# Crystals that contain lead: shear modulus, Debye temperature and maximum zone-centre phonon frequency without LO shift from calculation

The shear modulus, Debye temperature and maximum zone-centre phonon frequency without LO shift shown for these 16 crystals that contain lead are calculated values, obtained with PBEsol in VASP 6.6.1. The mean atomic mass column is read off the formula, not computed in the runs.

| crystal | shear modulus (GPa) | elastic Debye temperature (K) | mean atomic mass (u) | max. phonon at Γ, no LO shift (cm⁻¹) |
|---|---|---|---|---|
| SnPb2Se3 (I4/mmm) | 30.6 | 218 | 128.34 | 125.6 |
| RuPbO3 (cubic perovskite) | 68.5 | 385 | 71.25 | 561.4 |
| CdPb2S3 (P-3m1) | 26.5 | 222 | 103.83 | 244.1 |
| Mg3PbSe4 (P-43m) | 4.5 | 114 | 74.50 | 272.2 |
| PbSnS2 (R-3m) | 33.6 | 257 | 97.51 | 227.6 |
| SrHf2PbO6 (Fm-3m) | 97.9 | 456 | 74.78 | 865.8 |
| HfTiPb2O6 (Fm-3m) | 75.8 | 402 | 73.68 | 831.3 |
| GePbSeS (R3m) | 23.6 | 215 | 97.72 | 200.1 |
| CdPb2Te2S (P-3m1) | 21.3 | 179 | 135.68 | 186.1 |
| Ba3PbS4 (Pm-3m) | 26.0 | 240 | 93.43 | 195.2 |
| SiPb6O8 (F-43m) | 21.5 | 203 | 93.29 | 819.3 |
| CdPbSeS (R3m) | 25.8 | 215 | 107.66 | 202.8 |
| SrTi2PbO6 (Pmm2) | 74.4 | 481 | 48.65 | 717.3 |
| Pb3Te2Se (P-3m1) | 28.0 | 191 | 159.30 | 130.0 |
| Sr2ZrPbO6 (Fm-3m) | 71.1 | 450 | 56.97 | 797.2 |
| ZnPb2Te3 (P-3m1) | 15.2 | 149 | 143.76 | 124.8 |

Crystals with a higher shear modulus tend to have a higher Debye temperature as well. The rule does not hold for every pair. Pb3Te2Se has a higher shear modulus than GePbSeS (28.0 GPa against 23.6 GPa), yet a lower Debye temperature (191 K against 215 K). The highest Debye temperature in the table belongs to SrTi2PbO6, at 481 K, and the lowest Debye temperature to Mg3PbSe4, at 114 K.